Distance to the site's neighbours, change in volume per atom and density of states near the Fermi level calculated for point defects in crystals that contain carbon

The distance to the site's neighbours, change in volume per atom and density of states near the Fermi level of 7 point defects in crystals that contain carbon, calculated at the r2SCAN level with the unnamed code, are listed in the table.

\begin{tabular}{lrrrrr}
\hline
crystal & crystal structure & defect & mean distance to neighbours (Å) & change in volume (\%) & DOS within 0.4 eV of the Fermi level (states/eV per atom) \\
\hline
Re2C & P6\_3/mmc & N-doped, cell of 24 atoms & 2.1653 & -0.112 & 0.2 \\
TaNbC2 & C2/m & 25\% Mo & 2.2466 & -0.779 & 0.3 \\
Nb2CN & P-6m2 & B-doped, cell of 48 atoms & 2.2633 & 0.483 & 0.5 \\
Hf8C5 & R-3m & Zr-doped, cell of 26 atoms & 2.2929 & 0.321 & 0.4 \\
Si3Ge2Sn2C3 & R3m & Bi-doped, cell of 40 atoms & 2.3394 & 1.507 & 0.1 \\
GePb2C & R3m & 25\% N & 2.4175 & 0.615 & 0.3 \\
Hf6C5 & C2/m & 6.67\% Cl & 2.4984 & 1.926 & 0.3 \\
\hline
\end{tabular}

As a general tendency, crystals whose distance to the site's neighbours is larger also have a larger change in volume per atom. This tendency is not followed by TaNbC2 with 25% Mo and N-doped Re2C. Although the distance to the site's neighbours of TaNbC2 with 25% Mo is larger (2.2466 Å against 2.1653 Å), its change in volume per atom of -0.779 % is smaller than the -0.112 % of N-doped Re2C. Among the crystals listed, Hf6C5 with 6.67% Cl exhibits the largest distance to the site's neighbours, at 2.4984 Å, while N-doped Re2C exhibits the smallest, at 2.1653 Å.